## Crystals that contain oxygen: minimum optical phonon frequency, refractive index and static permittivity

The table holds calculated minimum optical phonon frequency, refractive index and static permittivity for 11 crystals that contain oxygen. All runs used PBEsol in VASP.

| crystal | structure | min. optical phonon at Γ (cm⁻¹) | long-wavelength refractive index | static relative permittivity |
|---|---|---|---|---|
| Sc2GeSnO7 | Cm | 40.3 | 1.988 | 14.4 |
| Cs2O | R-3m | 51.5 | 2.160 | 11.7 |
| Na2NbBiO6 | R3 | 58.0 | 2.531 | 66.1 |
| LiNbO3 | C2/m | 64.0 | 2.092 | 17.9 |
| NbBiO4 | P2/c | 69.2 | 2.645 | 48.3 |
| ZrHf3O8 | P2/m | 79.5 | 2.197 | 28.1 |
| KAuO2 | Cmcm | 84.0 | 1.893 | 6.3 |
| ZrHfTi2O8 | P2 | 108.3 | 2.315 | 24.3 |
| YTaSi2O8 | I-4m2 | 113.7 | 2.047 | 12.5 |
| CaTaNO2 | P4mm | 116.4 | 2.349 | 32.7 |
| Mg2TiO4 | spinel | 197.0 | 1.943 | 9.8 |

The refractive index is highest for NbBiO4 and lowest for KAuO2, at 2.645 and 1.893 respectively. Crystals with a higher static permittivity mostly have a higher refractive index as well, though not in every case.

Sc2GeSnO7 and Cs2O do not fit the tendency. With 14.4 against 11.7, Sc2GeSnO7 has the higher static permittivity, while its refractive index of 1.988 is lower than the 2.160 of Cs2O. The 3 crystals that contain niobium have a mean refractive index of 2.423. The others average 2.111.